## Table of Young's modulus, elastic constant C33 and band gap for crystals of space group R3m that contain oxygen

Listed in this table are 13 crystals of space group R3m that contain oxygen, together with their Young's modulus, elastic constant C33 and band gap. All values were calculated with PBEsol using Quantum ESPRESSO.

```
crystal    Young's modulus (GPa)  C33 (GPa)  band gap (eV)
MgAlInO4                  176.41     266.34          2.581
ScZnInO4                  143.15     224.23          1.833
HfGeO3                    127.98     128.00          3.556
MgCdO2                     78.28     206.14          0.726
YAsO3                      58.48      62.93          4.171
KBrO3                      34.69      22.57          3.457
CsRbBr2O6                  27.40      22.52          3.790
KClO3                      26.39      14.79          4.984
CsBrO3                     26.24      24.50          3.870
CsClO3                     21.42      16.71          5.187
TlNO3                      13.78      13.72          3.018
CsNO3                      12.69      10.41          3.228
AgCNO                      10.14      70.14          1.723
```

- As a rule, the Young's modulus and the elastic constant C33 rise together in this table, although individual crystals may depart from this.
- Compare KClO3 and AgCNO: the Young's modulus is higher for KClO3 (26.39 GPa against 10.14 GPa), whereas the elastic constant C33 of KClO3 is lower (14.79 GPa against 70.14 GPa). This does not follow the tendency.
- The Young's modulus ranges from 10.14 GPa for AgCNO to 176.41 GPa for MgAlInO4.